**Formation energy, lattice parameter a and maximum zone-centre phonon frequency without LO shift of crystals of the Cu3Au type**

Calculations with PBEsol in VASP 6.6.1 give the formation energy, lattice parameter a and maximum zone-centre phonon frequency without LO shift shown here. The set holds 9 crystals of the Cu3Au type.

```
crystal,formation energy (eV/atom),a (Å),"max. phonon at Γ, no LO shift (cm⁻¹)"
BaHg3,-0.40,4.890,91.13
EuSn3,-0.61,4.673,136.20
GdSn3,-0.57,4.646,138.71
SrIn3,-0.33,4.766,142.47
TaCu3,0.37,3.766,178.99
FeIr3,-0.02,3.775,181.26
LaGe3,-0.50,4.378,186.95
NiW3,0.18,3.864,227.25
GaFe3,-0.14,3.598,300.08
```

As a rule, a larger lattice parameter a goes with a lower maximum zone-centre phonon frequency without LO shift. Some crystals may not follow it. LaGe3 goes against this. Its lattice parameter a is larger than that of TaCu3, 4.378 Å against 3.766 Å. Yet its maximum zone-centre phonon frequency without LO shift is higher: 186.95 cm⁻¹ against 178.99 cm⁻¹.